This table collects the elastic constant C12, longitudinal speed of sound and Young's modulus of 10 crystals of space group P-4m2. Each value was calculated in MACE with MACE-MPA-0.

| crystal | C12 (GPa) | longitudinal speed of sound (km/s) | Young's modulus (GPa) |
|---|---|---|---|
| Al2AsP | 44.46 | 7.0 | 107 |
| InB3P4 | 36.28 | 6.5 | 110 |
| Nb2Co8CuMo | 140.48 | 5.8 | 207 |
| Mg2SeS | 28.44 | 5.4 | 49 |
| TiCo3Pt3Mo | 193.11 | 5.4 | 299 |
| TaIr2Mo5 | 193.20 | 5.1 | 219 |
| Zn2SeO | 53.50 | 4.6 | 75 |
| AlInSbP | 28.90 | 4.6 | 67 |
| Mn2Ni3Au3 | 140.62 | 4.2 | 140 |
| GePb2C | 34.15 | 3.1 | 47 |

Of all entries, TiCo3Pt3Mo shows the highest Young's modulus and GePb2C the lowest, with values of 299 GPa and 47 GPa. The Young's modulus and the elastic constant C12 tend to rise together: where the Young's modulus is higher, the elastic constant C12 is mostly higher too. One counterexample is InB3P4, whose Young's modulus of 110 GPa is higher than that of Zn2SeO (75 GPa). Its elastic constant C12 of 36.28 GPa is nevertheless lower than the 53.50 GPa found for Zn2SeO. A mean Young's modulus of 242 GPa is found for the 3 crystals that contain molybdenum, compared with 85 GPa for the rest.